### Results: mean nearest-neighbour distance and density of crystals of three elements

For 13 crystals of three elements, we calculated the mean nearest-neighbour distance and density with PET-OMat-S in UPET, and the results are collected below. The mean atomic mass is not a calculated result. It follows directly from the chemical formula.

| crystal | mean atomic mass (u) | mean nearest-neighbour distance (Å) | density (g/cm³) |
|---|---|---|---|
| Ti2CoCu (P4/mmm) | 54.55 | 2.60 | 6.56 |
| MnCoF4 (Cmmm) | 31.64 | 2.08 | 4.06 |
| Si2Ge3Sn5 (R3m) | 86.76 | 2.61 | 4.91 |
| Ga3InSb4 (P-4m2) | 101.38 | 2.72 | 5.33 |
| MgZnS2 (P-4m2) | 38.45 | 2.40 | 2.95 |
| BaTaS3 (P6_3/mmc) | 82.89 | 2.68 | 5.66 |
| Ti3CN2 (P2_1/m) | 30.60 | 2.12 | 5.18 |
| Mn2GaCo (F-43m) | 59.63 | 2.50 | 8.26 |
| Si4GeC3 (Cm) | 27.63 | 1.97 | 3.58 |
| ScTiN2 (P3m1) | 30.21 | 2.17 | 4.80 |
| MgZn5S6 (P3m1) | 45.30 | 2.37 | 3.64 |
| YFeSi (P4/nmm) | 57.61 | 2.51 | 5.41 |
| Mn2SeS (R-3m) | 55.23 | 2.57 | 5.23 |

- Broadly speaking, crystals whose mean atomic mass is higher mostly have a larger mean nearest-neighbour distance too.
- Comparing Mn2GaCo and Ti2CoCu shows an exception. The mean atomic mass is higher for Mn2GaCo (59.63 u) than for Ti2CoCu (54.55 u). The mean nearest-neighbour distance, however, is smaller for Mn2GaCo (2.50 Å) than for Ti2CoCu (2.60 Å).
- In this set, Si4GeC3 has the smallest mean nearest-neighbour distance, at 1.97 Å, and Ga3InSb4 the largest mean nearest-neighbour distance, at 2.72 Å.